### Mean nearest-neighbour distance and density calculated for crystals of space group P3m1

Calculated values of the mean nearest-neighbour distance and density for 12 crystals of space group P3m1 are summarized below. The calculations used SevenNet-l3i5 as implemented in SevenNet. The mean atomic mass needs no calculation, since it follows from the chemical formula alone.

| crystal | mean atomic mass (u) | mean nearest-neighbour distance (Å) | density (g/cm³) |
|---|---|---|---|
| TaW2MoCN3 | 87.33 | 2.165 | 13.78 |
| Zr3HfV2Re6 | 139.28 | 2.735 | 13.33 |
| InCoNi | 77.48 | 2.562 | 9.14 |
| TiNbCo8Mo2 | 67.01 | 2.457 | 9.04 |
| LuY2ScO6 | 49.37 | 2.226 | 6.32 |
| SiGe2Sn3 | 88.25 | 2.609 | 5.09 |
| B2SbP | 43.59 | 2.052 | 4.98 |
| Al5GaAs5P | 50.85 | 2.617 | 4.59 |
| Si3Ge5 | 55.93 | 2.430 | 4.13 |
| Al3SbN2 | 38.45 | 2.046 | 4.07 |
| AlGa2AsP2 | 50.55 | 2.392 | 3.88 |
| Al2AsP | 39.96 | 2.407 | 3.01 |

- The largest mean nearest-neighbour distance in the table belongs to Zr3HfV2Re6 (2.735 Å), and the smallest to Al3SbN2 (2.046 Å).
- Crystals with a larger mean nearest-neighbour distance tend to have a higher mean atomic mass as well, although the trend is not strict.
- An example that departs from the trend is Al5GaAs5P. Its mean nearest-neighbour distance of 2.617 Å lies above the 2.165 Å of TaW2MoCN3, yet its mean atomic mass is lower: 50.85 u against 87.33 u.
- A further exception is found for Al2AsP and LuY2ScO6: Al2AsP has the larger mean nearest-neighbour distance (2.407 Å against 2.226 Å), yet its mean atomic mass of 39.96 u is lower than the value of 49.37 u for LuY2ScO6.